## Table of band gap and ionisation energy: films that contain indium

The table below lists the band gap and ionisation energy of 8 films that contain indium, all calculated with r2SCAN+rVV10 in the unnamed code. The geometries were taken from an earlier relaxation performed with PBEsol.

\begin{tabular}{lrrrr}
\hline
crystal & crystal structure & film & band gap (eV) & ionisation energy (eV) \\
\hline
La2ScInO6(010) & P2\_1/c & 8.8 Å & 3.23 & 5.947 \\
AlInAsP(11-20) & R3m & 8.1 Å & 1.57 & 5.590 \\
AlIn4As2P3(11-20) & R3m & 8.3 Å & 1.53 & 5.458 \\
AlInCu2O4(10-10) & P-3m1 & 5.3 Å & 0.88 & 5.028 \\
GaIn3AsN3(11-20) & P3m1 & 3.6 Å & 1.63 & 5.566 \\
AlGaInSb2P(110) & C222\_1 & 17.2 Å & 0.95 & 4.687 \\
In3AsPN(11-20) & P3m1 & 4.0 Å & 1.87 & 5.620 \\
AlIn2Cu3O6(100) & C2/m & 5.1 Å & 1.30 & 5.585 \\
\hline
\end{tabular}

The band gaps and ionisation energies broadly follow each other: where the band gap is larger, the ionisation energy is mostly higher too. A case that does not fit is the comparison of AlIn4As2P3(11-20) (band gap 1.53 eV, ionisation energy 5.458 eV) with AlIn2Cu3O6(100) (band gap 1.30 eV, ionisation energy 5.585 eV), where the larger band gap is accompanied by a lower ionisation energy. A mean band gap of 1.25 eV is found for the 5 crystals that contain aluminium, against 2.24 eV for all other entries.